Maximum atomic spin moment and mean nearest-neighbour distance for a set of sheets that contain chromium

The table covers 7 sheets that contain chromium. Their maximum atomic spin moment and mean nearest-neighbour distance were not measured but calculated, using PBE+D3(BJ) as implemented in GPAW.

```
crystal                       form  max. spin moment of an atom (μB)  mean nearest-neighbour distance (Å)
CrI2                      2 layers                              3.44                                2.741
CrMoGe2Te6            single layer                              2.87                                2.603
CrWGe2Te6                 2 layers                              2.83                                2.605
CrSiTe3                   2 layers                              2.82                                2.520
Cr2SiGeTe6                2 layers                              2.82                                2.554
CrGeTe3                   2 layers                              2.82                                2.591
Cr2SeS2     turned 180°, S over Cr                              2.15                                2.248
```

A larger maximum atomic spin moment tended to go with a larger mean nearest-neighbour distance in this table. CrMoGe2Te6 and CrWGe2Te6 did not fit this. The maximum atomic spin moment of CrMoGe2Te6 was larger (2.87 μB against 2.83 μB), but its mean nearest-neighbour distance, 2.603 Å, was smaller than the 2.605 Å of CrWGe2Te6. The largest mean nearest-neighbour distance in the table belonged to CrI2 (2.741 Å), the smallest to Cr2SeS2 (2.248 Å).